Density, volume per atom and formation energy for crystals of three elements

Below are the density, volume per atom and formation energy of 11 crystals of three elements, each obtained from a PBE calculation in VASP 6.6.1.

```
crystal,density (g/cm³),volume per atom (Å³),formation energy (eV/atom)
TiSiO4 (C222_1),2.0,19.46,-2.9129
Sc4BN5 (C2/m),4.1,10.61,-1.1171
ZnGeO3 (C2/c),4.9,12.56,-1.5482
NiPd2Si6 (Immm),5.3,15.36,-0.2415
ZrTi4N5 (I4/m),5.8,10.17,-1.7020
Ga3InO6 (Pc),6.6,10.52,-1.6876
NaAg4Sb2 (R-3m),7.1,23.31,-0.0966
TlFeO3 (R-3c),9.0,11.35,-0.8810
ZrRu2Mo (P4/mmm),9.9,16.33,-0.1254
AgAuBi2 (Immm),11.3,26.58,0.0739
PdIrGe2 (Pmc2_1),11.3,16.28,-0.4075
```

In most cases, the density is higher where the formation energy is higher. One case against the trend: for Sc4BN5 the formation energy is -1.1171 eV/atom and the density is 4.1 g/cm³, for ZrTi4N5 the formation energy is -1.7020 eV/atom and the density is 5.8 g/cm³. The higher formation energy here comes with the lower density. PBE usually gives volumes slightly larger than measured, and so densities slightly too low.